The maximum shift of a host atom and maximum gap near the Fermi level of point defects in crystals that contain aluminium

This table collects the calculated maximum shift of a host atom and maximum gap near the Fermi level of 10 point defects in crystals that contain aluminium. All values come from PBEsol calculations carried out in VASP.

| crystal | crystal structure | defect | max. shift of a host atom (Å) | max. gap near the Fermi level (eV) |
|---|---|---|---|---|
| LiAlO2 | P4_12_12 | Li-on-Al antisite, cell of 32 atoms | 0.20 | 4.470 |
| MgAlGaO4 | Imma | O vacancy (next to 1 Al, 2 Ga and 1 Mg), cell of 27 atoms | 0.14 | 2.004 |
| AlAsO4 | I-4 | O vacancy, cell of 29 atoms | 0.55 | 3.825 |
| ScAlGaInO6 | R3 | Al-on-Ga antisite, cell of 40 atoms | 0.07 | 3.131 |
| YScAlN3 | P3m1 | Y vacancy, cell of 23 atoms | 0.13 | 0.686 |
| ZnAlGaO4 | R3m | Ga-on-Al antisite, cell of 28 atoms | 0.06 | 1.762 |
| GaAl3N4 | P-42m | Ga-on-Al antisite (site 1 of 2), −3% biaxial strain in the (001) plane, cell of 32 atoms | 0.05 | 3.050 |
| GaAl3As4 | Cm | Ga vacancy, cell of 31 atoms | 0.27 | 1.141 |
| GaAlSb2 | R3m | Sb vacancy (next to 3 Al and 1 Ga), cell of 27 atoms | 0.48 | 0.374 |
| Sc2Al3InN6 | Cm | N vacancy (next to 2 Al, 2 In and 2 Sc), cell of 35 atoms | 0.18 | 1.103 |

- At 4.470 eV, the maximum gap near the Fermi level of the Li-on-Al antisite in LiAlO2 is the largest in the table. The maximum gap near the Fermi level of the Sb vacancy in GaAlSb2, at 0.374 eV, is the smallest.
- In this table the maximum gap near the Fermi level and the maximum shift of a host atom show no clear relation.
- Of the crystals listed, 5 contain oxygen. Their mean maximum gap near the Fermi level is 3.038 eV, compared with 1.271 eV for the others.